Table of mean nearest-neighbour distance and band gap for crystals of space group Cm

For 15 crystals of space group Cm we calculated the mean nearest-neighbour distance and band gap with LDA in SIESTA 5.4.2, and the results are gathered in the table below.

| crystal | mean nearest-neighbour distance (Å) | band gap (eV) |
|---|---|---|
| InBSbN | 1.7984 | 0.00 |
| HfTa2NbC4 | 2.2136 | 0.00 |
| ReMoTe4 | 2.6930 | 0.00 |
| Al2B4PN5 | 1.5461 | 0.00 |
| Hf2NbW2N5 | 2.1452 | 0.00 |
| AlIn5Sb4As2 | 2.6441 | 0.00 |
| Hf2Ti2NbN5 | 2.1256 | 0.00 |
| Zn2CdHg3Te6 | 2.6980 | 0.15 |
| W4Se7S | 2.4980 | 0.78 |
| Ga4In2Se3S3 | 2.4113 | 0.80 |
| YAl3B2N6 | 1.6839 | 0.86 |
| ZnCd3Se2S2 | 2.4441 | 0.98 |
| Y3AlGaIn3N8 | 2.2349 | 1.13 |
| Ta3NbO10 | 1.9159 | 1.72 |
| Al3GaIn2N6 | 1.9281 | 1.78 |

We could not find any clear connection between the band gap and the mean nearest-neighbour distance in these crystals. For the 3 crystals that contain gallium, the band gap averages 1.24 eV, whereas the other crystals come to 0.37 eV on average.